Density of states near the Fermi level and substitution energy for a set of point defects in crystals that contain titanium

For 19 point defects in crystals that contain titanium, the density of states near the Fermi level and substitution energy were calculated with LDA using Quantum ESPRESSO 7.5, and the results are collected in the table below.

| crystal | crystal structure | defect | DOS within 0.4 eV of the Fermi level (states/eV per atom) | substitution energy (eV) |
|---|---|---|---|---|
| Ti2Nb2CN3 | I4/mmm | P-doped, cell of 32 atoms | 0.421 | 3.602 |
| Ti2SeS | Pmm2 | Br-doped, +1.2% biaxial strain in the (010) plane, cell of 32 atoms | 0.365 | 1.934 |
| TiNbPb2O6 | P4/mmm | V-doped, cell of 40 atoms | 0.236 | 1.853 |
| ZrTi3Si4 | Pm | W-doped, cell of 32 atoms | 0.407 | 1.756 |
| HfTi2CN2 | P-3m1 | V-doped, cell of 24 atoms | 0.327 | 1.336 |
| ZrTiN2 | R-3m | Nb-doped, cell of 28 atoms | 0.383 | 1.260 |
| Ti3Hg | Cu3Au type | Cd-doped, cell of 32 atoms | 1.302 | 0.575 |
| TiAl3Mo3 | R3 | Zr-doped, cell of 35 atoms | 0.792 | 0.560 |
| TiMnIn2O6 | P-6m2 | Pb-doped, cell of 30 atoms | 0.215 | 0.546 |
| ZrHf2TiSi8 | Pm | As-doped, cell of 24 atoms | 0.303 | 0.443 |
| HfTi3Si8 | C222 | V-doped, cell of 24 atoms | 0.307 | 0.421 |
| Ti3V2Si3 | P6_3/mcm | Mo-doped, cell of 32 atoms | 0.683 | 0.317 |
| TiAl2 | I4_1/amd | Zn-doped, cell of 24 atoms | 0.442 | 0.283 |
| TiTaCo6 | P4/mmm | Hf-doped, cell of 32 atoms | 1.172 | 0.195 |
| HfTiC2 | R-3m | Ta-doped, cell of 28 atoms | 0.169 | -0.176 |
| TiNiCu | I4mm | Pd-doped, cell of 27 atoms | 0.497 | -0.225 |
| Ti4AlInC2 | P-6m2 | Si-doped, cell of 32 atoms | 0.355 | -0.553 |
| TiMoN2 | P-6m2 | O-doped, cell of 36 atoms | 0.326 | -1.086 |
| Ti6C5N | C2/m | O-doped, cell of 36 atoms | 0.238 | -4.633 |

The substitution energy does not appear to follow the density of states near the Fermi level in any consistent way across this set of crystals. With values of 0.236 states/eV per atom and 0.238 states/eV per atom, V-doped TiNbPb2O6 and O-doped Ti6C5N are nearly alike in density of states near the Fermi level, whereas their substitution energy of 1.853 eV and -4.633 eV sets them clearly apart. Of the crystals in the table, P-doped Ti2Nb2CN3 has the highest substitution energy (3.602 eV) and O-doped Ti6C5N the lowest (-4.633 eV). The defects considered are neutral. Their energies are given for atoms exchanged with the pure elements.